# Results for point defects in crystals that contain molybdenum: maximum shift of a host atom and gap between filled and empty levels

For 7 point defects in crystals that contain molybdenum, the maximum shift of a host atom and gap between filled and empty levels were calculated with PBE+D3(BJ) using the unnamed code. The results are tabulated below.

```
crystal    crystal structure                                            defect  max. shift of a host atom (Å)  gap between filled and empty levels (eV)
Mo3TeSeS4                 Cm  Se-on-S antisite (site 2 of 4), cell of 27 atoms                           0.04                                      0.68
WMo3SeS7                P3m1                Mo-on-W antisite, cell of 48 atoms                           0.01                                      0.58
WMoO4                  P-6m2                  O interstitial, cell of 25 atoms                           0.67                                      0.57
WMo3Se3S5                 Cm         S vacancy (site 2 of 5), cell of 23 atoms                           0.05                                      0.20
WMo3Se6S2               P3m1                 Se interstitial, cell of 37 atoms                           1.41                                      0.16
W3MoSeS7                P3m1                 Se interstitial, cell of 49 atoms                           1.49                                      0.14
WMo3S8                  Pmm2                 Mo interstitial, cell of 25 atoms                           0.96                                      0.00
```

The Se-on-S antisite in Mo3TeSeS4 came out with the largest gap between filled and empty levels (0.68 eV), while the Mo interstitial in WMo3S8 had the smallest gap between filled and empty levels (0.00 eV). A larger gap between filled and empty levels tended to go with a smaller maximum shift of a host atom in this table. The Se-on-S antisite in Mo3TeSeS4 and the Mo-on-W antisite in WMo3SeS7 were one exception. Although the Se-on-S antisite in Mo3TeSeS4 had the larger gap between filled and empty levels (0.68 eV, against 0.58 eV for the Mo-on-W antisite in WMo3SeS7), its maximum shift of a host atom of 0.04 Å was larger than the 0.01 Å of the Mo-on-W antisite in WMo3SeS7. The Mo-on-W antisite in WMo3SeS7 and the O interstitial in WMoO4 had nearly the same gap between filled and empty levels (0.58 eV and 0.57 eV) but clearly different values of maximum shift of a host atom (0.01 Å and 0.67 Å).